## Results for crystals of space group P4/mmm: density, Debye temperature and elastic constant C11

Calculations with SevenNet-0 in SevenNet gave the density, Debye temperature and elastic constant C11 of 7 crystals of space group P4/mmm, which are listed in the table.

```
crystal     density (g/cm³)  elastic Debye temperature (K)  C11 (GPa)
KLaSn2O6              6.132                            479     245.04
BaSr2Nb3O9            5.860                            478     309.14
ZnCo2Si               7.719                            435     310.61
TaCo2Ir              15.520                            282     336.61
NbW3                 16.135                            229     365.99
HfTiN2                9.835                            517     444.00
WMoO6                 5.440                            614     559.64
```

Crystals with a higher density mostly had a lower Debye temperature. An exception appeared between HfTiN2 and BaSr2Nb3O9. The density was 9.835 g/cm³ for HfTiN2 and 5.860 g/cm³ for BaSr2Nb3O9, but the Debye temperature was 517 K and 478 K, so the Debye temperature of HfTiN2 was higher. The 3 crystals that contain oxygen had a mean density of 5.811 g/cm³. The others had a mean of 12.302 g/cm³.